**Computed density and Young's modulus for a set of crystals that contain zirconium**

For each of 15 crystals that contain zirconium, we calculated the density and Young's modulus with PBEsol, using VASP, and the results are collected in the table below.

```
crystal                density (g/cm³)  Young's modulus (GPa)
Zr2CdHgS6 (R32)                  5.178                  71.29
Mg4ZrGeO8 (I-4)                  3.563                  76.29
ZrHfAsC (P3m1)                   9.375                 129.62
ZrHf5 (P-6m2)                   12.707                 136.28
ZrIrSb (half-Heusler)           10.804                 195.59
ZrHfGe2O8 (I-4m2)                6.467                 232.08
ZrOs2 (P6_3/mmc)                15.843                 262.80
ScZrCo4Si4 (Cmmm)                6.093                 268.64
ZrAlC2 (P4/mmm)                  5.132                 273.37
Zr3InN4 (Pm-3m)                  7.595                 292.80
ZrTi2C3 (I4/mmm)                 5.634                 425.89
ZrHfTi2N4 (Pmmm)                 8.270                 443.80
ZrHf3C4 (Pm-3m)                 11.350                 449.61
ZrTa3C4 (Pm-3m)                 12.491                 547.19
ZrTi2B6 (R-3m)                   5.155                 570.71
```

At one end of the range is ZrTi2B6, whose Young's modulus is highest in the table at 570.71 GPa, and at the other end is Zr2CdHgS6, whose Young's modulus is lowest, at 71.29 GPa. There is no obvious tendency connecting Young's modulus and density in this table, so one cannot be used to guess the other.